Calculated change in volume per atom and distance to the site's neighbours of point defects in crystals that contain magnesium

VASP calculations at the PBEsol level were carried out for 12 point defects in crystals that contain magnesium, and the resulting change in volume per atom and distance to the site's neighbours are tabulated below.

| crystal | crystal structure | defect | change in volume (%) | mean distance to neighbours (Å) |
|---|---|---|---|---|
| Mg6SnAs | Amm2 | 16.7% Ag | -6.402 | 3.0693 |
| MgCu2O3 | Pmmn | 16.7% N | -0.559 | 2.0609 |
| Mg3TeSeS | P3m1 | Al-doped, cell of 24 atoms | -0.328 | 2.4305 |
| Mg3Ag2Te4 | P-43m | Sb-doped, cell of 36 atoms | -0.214 | 2.7639 |
| MgZn4CdO6 | P3m1 | 16.7% N | -0.091 | 2.0001 |
| MgZn2O3 | P3m1 | 25% Fe | 0.131 | 1.9853 |
| MgPbSeS | P-6m2 | 12.5% Al, +1.6% biaxial strain in the (0001) plane | 0.400 | 2.6709 |
| MgCr2S4 | spinel | 25% Pd | 0.415 | 2.4291 |
| Mg2MnSe3 | Immm | Sb-doped, cell of 36 atoms | 0.938 | 2.7838 |
| Mg3Ag13 | P4mm | In-doped, cell of 32 atoms | 1.049 | 2.9365 |
| CaMgS2 | R-3m | In-doped, cell of 28 atoms | 2.135 | 2.7667 |
| MgZnSiO4 | I2_12_12_1 | Cd-doped, cell of 28 atoms | 2.687 | 2.1655 |

The distance to the site's neighbours ranges from 1.9853 Å for MgZn2O3 with 25% Fe to 3.0693 Å for Mg6SnAs with 16.7% Ag. The values in the table give no indication of a clear link between the distance to the site's neighbours and the change in volume per atom. Averaged over the 4 crystals that contain oxygen, the distance to the site's neighbours is 2.0530 Å. For the other crystals the average is 2.7313 Å.